Mean nearest-neighbour distance and formation energy calculated for crystals that contain lead

For 10 crystals that contain lead, the mean nearest-neighbour distance and formation energy were calculated with PET-MAD-S 1.6 using UPET and are given below. The column with the mean atomic mass follows from the formula alone.

| crystal | structure | mean nearest-neighbour distance (Å) | mean atomic mass (u) | formation energy (eV/atom) |
|---|---|---|---|---|
| SnPb3 | I-42d | 3.14 | 185.1 | 0.087 |
| Pb4Te3Se | Pm-3m | 3.24 | 161.3 | -0.541 |
| Pb2TeSe | Imma | 3.15 | 155.2 | -0.584 |
| PbSe | rock salt | 3.09 | 143.1 | -0.685 |
| CdSn2Pb2Te5 | P4mm | 3.07 | 140.2 | -0.209 |
| MgPb4Te3Se2 | I-4m2 | 2.96 | 139.4 | -0.507 |
| Si2Sn3Pb3 | P3m1 | 2.70 | 129.2 | 0.239 |
| CdPbS2 | Pmn2_1 | 2.69 | 95.9 | -0.669 |
| Al3Pd4Pb | R3 | 2.58 | 89.2 | -0.658 |
| Zr2Pb2N3F3 | Pmmm | 2.26 | 69.6 | -1.742 |

Pb4Te3Se shows the largest mean nearest-neighbour distance in the table, 3.24 Å, while Zr2Pb2N3F3 shows the smallest, 2.26 Å. As a tendency, the mean atomic mass is higher for the crystals with a larger mean nearest-neighbour distance. Pb4Te3Se does not follow this tendency: its mean nearest-neighbour distance is larger than that of SnPb3 (3.24 Å compared with 3.14 Å), yet its mean atomic mass is lower (161.3 u compared with 185.1 u).